Calculated electron affinity, ionisation energy and minimum direct gap of films that contain sulfur

The following table collects electron affinity, ionisation energy and minimum direct gap for 9 films that contain sulfur. These are calculated values, obtained with PBE+D4 using CP2K. These calculations start from structures that had been relaxed with PBE, not with the method used for the values themselves.

```
crystal	crystal structure	film	electron affinity (eV)	ionisation energy (eV)	minimum direct gap (eV)
Al2CS(11-20)	R-3m	6.4 Å	4.27	4.75	0.654
Cd5Te2S3(100)	I-4m2	6.6 Å	4.02	5.13	1.115
Hg2SeS(11-20)	P3m1	6.5 Å	4.54	5.73	1.191
CuInS2(110)	I-42d	3.9 Å	4.00	5.35	1.350
ZnCdHg2S4(010)	Cm	6.2 Å	4.45	5.82	1.378
BaS2(010)	C2/c	9.6 Å	2.73	4.41	1.708
Zn5Se3S2(100)	I-4m2	8.0 Å	3.66	5.69	2.037
MgHg2SeS2(11-20)	P3m1	4.3 Å	3.87	6.01	2.139
CsRbGa2S4(100)	C2	7.1 Å	1.73	4.48	2.752
```

Crystals with a larger minimum direct gap tend to have a smaller electron affinity. We should not read too much into this tendency. For Hg2SeS(11-20) the minimum direct gap is 1.191 eV and for Al2CS(11-20) it is 0.654 eV, so Hg2SeS(11-20) has the larger minimum direct gap. Its electron affinity, however, is larger, at 4.54 eV against 4.27 eV.

The tendency does not hold for ZnCdHg2S4(010) and Cd5Te2S3(100) either. Of the two, ZnCdHg2S4(010) has the larger minimum direct gap, 1.378 eV against 1.115 eV for Cd5Te2S3(100), while its electron affinity, 4.45 eV, is larger than the 4.02 eV found for Cd5Te2S3(100). Among the crystals in the table, CsRbGa2S4(100) has the largest minimum direct gap (2.752 eV), and Al2CS(11-20) has the smallest minimum direct gap (0.654 eV).